This table collects 8 vanadium-doped crystals that contain silicon. Their distance to the site's neighbours and substitution energy were calculated with MACE 0.3.16 at the MACE-MPA-0 level.

```
crystal     crystal structure                     defect  mean distance to neighbours (Å)  substitution energy (eV)
WMoSi2Ge2                P4mm  V-doped, cell of 24 atoms                            2.648                    −0.561
WMoSi4                 P4/mmm  V-doped, cell of 24 atoms                            2.597                    −0.242
ZrSiC2                   P3m1  V-doped, cell of 32 atoms                            2.020                    −0.183
Hf5Si3N              P6_3/mcm  V-doped, cell of 36 atoms                            2.658                     0.436
TiTaSi2C4                P3m1  V-doped, cell of 32 atoms                            1.928                     0.498
HfTiSi2                Pmc2_1  V-doped, cell of 32 atoms                            2.659                     0.882
ZrHfTi2Si8                 Cm  V-doped, cell of 24 atoms                            2.657                     1.072
WSi2                   I4/mmm  V-doped, cell of 27 atoms                            2.622                     1.385
```

At the upper end of the distance to the site's neighbours range is V-doped HfTiSi2, with 2.659 Å. At the lower end is V-doped TiTaSi2C4, with 1.928 Å. Knowing the distance to the site's neighbours of a crystal here tells you little about its substitution energy. Of the crystals in the table, 3 contain hafnium. Their mean distance to the site's neighbours is 2.658 Å, while the rest average 2.363 Å. Similar distance to the site's neighbours does not guarantee similar substitution energy: V-doped WMoSi2Ge2 has 2.648 Å and −0.561 eV, while V-doped ZrHfTi2Si8 has 2.657 Å and 1.072 eV.

Defect energies are given for neutral defects, with atoms exchanged with the pure elements.